Calculated values of surface energy and mean nearest-neighbour distance for 13 films with (10-10) faces follow. Method: PET-MAD-S 1.6, program: UPET.

```
crystal            crystal structure    film  surface energy (J/m²)  mean nearest-neighbour distance (Å)
Ba4CdHgSn2(10-10)               R-3m   8.7 Å                   0.56                                 3.51
SrMg2(10-10)                P6_3/mmc  11.1 Å                   0.58                                 3.32
YRe2(10-10)                 P6_3/mmc   9.4 Å                   2.26                                 2.72
Ti2Ga(10-10)                P6_3/mmc  15.5 Å                   2.27                                 2.63
Ru(10-10)                        hcp   4.7 Å                   2.97                                 2.54
InP(10-10)                  wurtzite  10.9 Å                   0.63                                 2.51
CdS(10-10)                    P6_3mc   7.3 Å                   0.47                                 2.45
Pd2Si(10-10)                   P-62m  22.4 Å                   1.63                                 2.44
MgZnSe2(10-10)                P6_3mc   7.2 Å                   0.49                                 2.43
Ga3As2P(10-10)                P6_3mc  10.2 Å                   0.63                                 2.38
AlP(10-10)                  wurtzite  16.8 Å                   0.90                                 2.34
ZrVN2(10-10)                    R-3m   3.6 Å                   2.09                                 1.99
ZnGeN2(10-10)                   R-3m   5.1 Å                   1.38                                 1.90
```

Knowing the mean nearest-neighbour distance of an entry says little about its surface energy in this table. For the remaining entries the mean surface energy is 1.47 J/m², against 0.72 J/m² for the 3 that contain phosphorus. Ru(10-10) has the highest surface energy in the table, 2.97 J/m², and CdS(10-10) the lowest, 0.47 J/m².